The table below lists the mean nearest-neighbour distance and band gap of 12 crystals that contain fluorine, all calculated with SCAN in VASP.

| crystal | mean nearest-neighbour distance (Å) | band gap (eV) |
|---|---|---|
| AgF (CsCl type) | 2.57 | 0.00 |
| BaWF6 (Fm-3m) | 2.04 | 0.00 |
| NbSF2 (P4/mmm) | 2.13 | 0.00 |
| NbSeF2 (P4/mmm) | 2.16 | 0.00 |
| InH2F (P4/mmm) | 1.94 | 0.00 |
| AlH2F (P4/mmm) | 1.71 | 3.07 |
| CdF2 (fluorite) | 2.33 | 3.64 |
| LaScF6 (P2/m) | 2.19 | 5.59 |
| GaF3 (R-3c) | 1.89 | 6.06 |
| SrClF (P4/nmm) | 2.69 | 6.49 |
| ScF3 (ReO3 type) | 2.01 | 7.04 |
| BaSrF4 (P4/mmm) | 2.56 | 7.07 |

In this set of crystals, knowing the mean nearest-neighbour distance tells us little about the band gap. BaWF6 and ScF3 are close in mean nearest-neighbour distance (2.04 Å and 2.01 Å) and still differ clearly in band gap (0.00 eV and 7.04 eV).